## Table of maximum gap near the Fermi level and defect formation energy for barium vacancies

This table reports calculated maximum gap near the Fermi level and defect formation energy for 8 barium vacancies. The calculations were made with PBEsol in VASP 6.6.1.

```
crystal   crystal structure                                                                 defect  max. gap near the Fermi level (eV)  defect formation energy (eV)
BaClF                P4/nmm                                           Ba vacancy, cell of 23 atoms                                 5.8                          11.4
Ba3CdF8                  Pm                             Ba vacancy (site 1 of 3), cell of 23 atoms                                 5.0                          12.5
BaSrCl4              P4/mmm                                           Ba vacancy, cell of 23 atoms                                 4.9                          10.3
Ba2SiO4                Pnma                            Ba vacancy (20-fold site), cell of 27 atoms                                 4.8                           8.5
Ba2H3NO6              P-62m                                           Ba vacancy, cell of 23 atoms                                 2.9                           9.7
Ba2CaWO6               I4/m                                           Ba vacancy, cell of 39 atoms                                 2.9                           8.7
BaO2                   Immm  Ba vacancy, −1.6% biaxial strain in the (100) plane, cell of 23 atoms                                 2.2                           0.5
BaSnO3     cubic perovskite                                           Ba vacancy, cell of 39 atoms                                 0.8                           8.9
```

The maximum gap near the Fermi level ranges from 0.8 eV for the Ba vacancy in BaSnO3 to 5.8 eV for the Ba vacancy in BaClF. As a tendency, the defect formation energy and the maximum gap near the Fermi level rise together: the crystals whose defect formation energy is higher are mostly those whose maximum gap near the Fermi level is larger. The tendency does not hold for the Ba vacancy in BaSnO3 and the Ba vacancy in Ba2SiO4. The defect formation energy is 8.9 eV for the Ba vacancy in BaSnO3 and 8.5 eV for the Ba vacancy in Ba2SiO4, so it is higher for the Ba vacancy in BaSnO3, whereas the maximum gap near the Fermi level of the Ba vacancy in BaSnO3 (0.8 eV) is smaller than that of the Ba vacancy in Ba2SiO4 (4.8 eV). Averaged over the 5 crystals that contain oxygen, the maximum gap near the Fermi level is 2.7 eV. For the rest of the table, the mean is 5.2 eV.

I treat the defects as neutral and give their energies for exchange of atoms with the pure elements.